Calculated defect formation energy, maximum shift of a host atom and outward shift of the neighbours of point defects in crystals that contain aluminium

Listed are 8 point defects in crystals that contain aluminium together with their defect formation energy, maximum shift of a host atom and outward shift of the neighbours. The numbers come from calculations with MACE-MPA-0, run in MACE.

```
crystal  crystal structure                                                               defect  defect formation energy (eV)  max. shift of a host atom (Å)  mean outward shift of neighbours (Å)
GaAl3N4              Pm-3m                  N vacancy (next to 4 Al and 2 Ga), cell of 31 atoms                         3.796                            0.7                                 −0.01
Al2SbAs              P-4m2                                         Sb vacancy, cell of 31 atoms                         2.510                            0.6                                 −0.54
Al2RuB6               R-3m                                   B-on-Al antisite, cell of 36 atoms                         1.748                            0.3                                  0.03
Ga3AlN4               Cmm2  Al vacancy, +1% biaxial strain in the (110) plane, cell of 31 atoms                         8.300                            0.3                                  0.26
Al2InP3               Imm2           Al-on-P antisite (next to 2 Al and 2 In), cell of 30 atoms                         2.591                            0.2                                  0.10
Al4CuIr               I422                                  Cu-on-Ir antisite, cell of 24 atoms                         1.938                            0.1                                 −0.01
AlGaSbP                R3m                                  Ga-on-Al antisite, cell of 28 atoms                         0.279                            0.1                                  0.02
Al6Ga                 C2/m         Ga-on-Al antisite (next to 10 Al and 2 Ga), cell of 35 atoms                         0.000                            0.0                                  0.01
```

At 0.26 Å, the Al vacancy in Ga3AlN4 tops the table in outward shift of the neighbours, while the Sb vacancy in Al2SbAs sits at the bottom with −0.54 Å. If you sort the entries by outward shift of the neighbours, the defect formation energy does not follow any clear pattern.

These are neutral defects. Any atom added or removed is taken from or given to the pure element.